Calculated mean nearest-neighbour distance and surface energy of films that contain gold

The table below lists the mean nearest-neighbour distance and surface energy of 9 films that contain gold. I calculated all values with SevenNet-l3i5 in SevenNet 0.13.0.

| crystal | crystal structure | film | mean nearest-neighbour distance (Å) | surface energy (J/m²) |
|---|---|---|---|---|
| InCuAu(001) | Cmcm | 6.8 Å | 2.77 | 0.8 |
| SrAu2(11-20) | P6/mmm | 7.2 Å | 2.97 | 0.6 |
| AuO(110) | P2_1/c | 10.9 Å | 2.03 | 0.6 |
| CoAuSe4(010) | P2_1/c | 12.0 Å | 2.40 | 0.1 |
| Au3Pt(010) | C2/m | 4.3 Å | 2.71 | 1.2 |
| Al2Au(110) | antifluorite | 10.7 Å | 2.60 | 1.0 |
| CuAu4(10-11) | R-3m | 7.6 Å | 2.72 | 0.9 |
| AuPd(110) | P4/nmm | 4.0 Å | 2.74 | 1.2 |
| CoAuSi2(100) | Pmn2_1 | 5.3 Å | 2.27 | 1.1 |

Surface energy does not follow mean nearest-neighbour distance here in any way I can make out. Of all entries, SrAu2(11-20) has the largest mean nearest-neighbour distance, at 2.97 Å, and AuO(110) the smallest, at 2.03 Å.